Lattice parameter a and band gap for crystals of space group I-42m: calculated values

We computed lattice parameter a and band gap with r2SCAN+D3(BJ) in the unnamed plane-wave code for 16 crystals of space group I-42m, and the table gives the results.

| crystal | a (Å) | band gap (eV) |
|---|---|---|
| Cu2ZnSnSe4 | 5.6562 | 0.00 |
| Cu2PS4 | 5.3310 | 0.00 |
| Ag2HgGeSe4 | 5.8867 | 0.00 |
| Ga4GeSb2Te | 6.0187 | 0.58 |
| Zn2InCuS4 | 5.4252 | 1.26 |
| Al4GeSb2Te | 6.0536 | 1.32 |
| Si3GeS8 | 4.7875 | 1.61 |
| Zn2AlAgSe4 | 5.7804 | 1.73 |
| Zn2GaCuS4 | 5.3288 | 1.84 |
| MgCu2SiS4 | 5.3656 | 2.21 |
| Zn2AlCuS4 | 5.3138 | 2.29 |
| Ca2AlAgS4 | 5.9828 | 2.47 |
| SrCaTi2O6 | 5.4117 | 2.63 |
| Mg2AlAgS4 | 5.6905 | 3.01 |
| LaYAl2O6 | 5.2569 | 4.18 |
| KLaHf2O6 | 5.7011 | 4.60 |

Looking at the lattice parameter a, Al4GeSb2Te sits at the top with 6.0536 Å, while Si3GeS8 is at the bottom with 4.7875 Å. The band gap and the lattice parameter a appear to vary independently across this table. Taking the 4 crystals that contain silver on their own gives a mean lattice parameter a of 5.8351 Å, against 5.4708 Å for the others. Look at Zn2AlCuS4 5.3138 Å, Zn2GaCuS4 5.3288 Å, Zn2InCuS4 5.4252 Å: a single element moves down its group, and the lattice parameter a goes up every time.